# Minimum direct gaps across a set of crystals that contain silicon

The workflow computed minimum direct gaps for 14 crystals that contain silicon. It used PBE+SOC as the method and SIESTA as the program. The results are collected in the following table. PBEsol was used for an earlier relaxation of the crystal structures. The chemical formula alone gives the mean atomic mass. It is listed for reference, not as a calculated result.

| crystal | mean atomic mass (u) | minimum direct gap (eV) |
|---|---|---|
| SiSn (wurtzite) | 73 | 0.156 |
| SiGe3 (P-4m2) | 61 | 0.724 |
| SiGe2 (P3m1) | 58 | 0.460 |
| Si2Ge (Imma) | 43 | 0.522 |
| Si7Sn (Cm) | 39 | 0.532 |
| Zn2SiSnO6 (R3) | 37 | 2.591 |
| ZrSiC2 (R3m) | 36 | 0.973 |
| Zr2SiGeO8 (P3) | 34 | 4.889 |
| Si7Ge (Cm) | 34 | 0.875 |
| Si2SnO6 (C2) | 30 | 3.551 |
| Si2GeO6 (C2) | 25 | 4.880 |
| Si3GeO8 (C2) | 24 | 4.830 |
| TiSi2O6 (C2) | 22 | 4.324 |
| SiC (wurtzite) | 20 | 3.968 |

The mean atomic mass and the minimum direct gap mostly move in opposite directions. Where the mean atomic mass is higher, the minimum direct gap is usually smaller. Compare Zr2SiGeO8 with SiC. The mean atomic mass is 34 u for Zr2SiGeO8 and 20 u for SiC, so it is higher for Zr2SiGeO8. The minimum direct gap is 4.889 eV for Zr2SiGeO8 and 3.968 eV for SiC, which is larger for Zr2SiGeO8. Of all crystals in the table, Zr2SiGeO8 has the largest minimum direct gap, with 4.889 eV. SiSn has the smallest, with 0.156 eV.